### Overview of the calculated defect formation energy and density of states near the Fermi level of point defects in crystals that contain chromium

The defect formation energy and density of states near the Fermi level reported here for 8 point defects in crystals that contain chromium are calculated values. They were obtained with VASP, using PBEsol.

```
crystal    crystal structure                                             defect  defect formation energy (eV)  DOS within 0.4 eV of the Fermi level (states/eV per atom)
TiCrC2                  R-3m                Ti-on-Cr antisite, cell of 28 atoms                        -1.671                                                      0.506
CrAu7                  Fm-3m                Au-on-Cr antisite, cell of 32 atoms                        -0.696                                                      0.346
CrB2                  P6/mmm                        B vacancy, cell of 23 atoms                         0.035                                                      0.600
NbCr2MoN2               P4mm  Nb-on-Cr antisite (site 2 of 2), cell of 24 atoms                         0.255                                                      0.454
CrAlMoC               P6_3mc                       Cr vacancy, cell of 31 atoms                         1.591                                                      0.653
Cr3Se4                   P-1         Se vacancy (4-fold site), cell of 27 atoms                         1.784                                                      0.477
Cr3Ge                  Pm-3n                       Cr vacancy, cell of 31 atoms                         1.937                                                      0.771
Cr5P4I4                 P3m1   I-on-Cr antisite (site 3 of 3), cell of 26 atoms                         2.889                                                      0.380
```

The density of states near the Fermi level is highest for the Cr vacancy in Cr3Ge (0.771 states/eV per atom) and lowest for the Au-on-Cr antisite in CrAu7 (0.346 states/eV per atom). When the crystals are compared by density of states near the Fermi level, no consistent trend in the defect formation energy is observed.

Defect energies are reported for neutral defects, with atoms exchanged with the pure elements.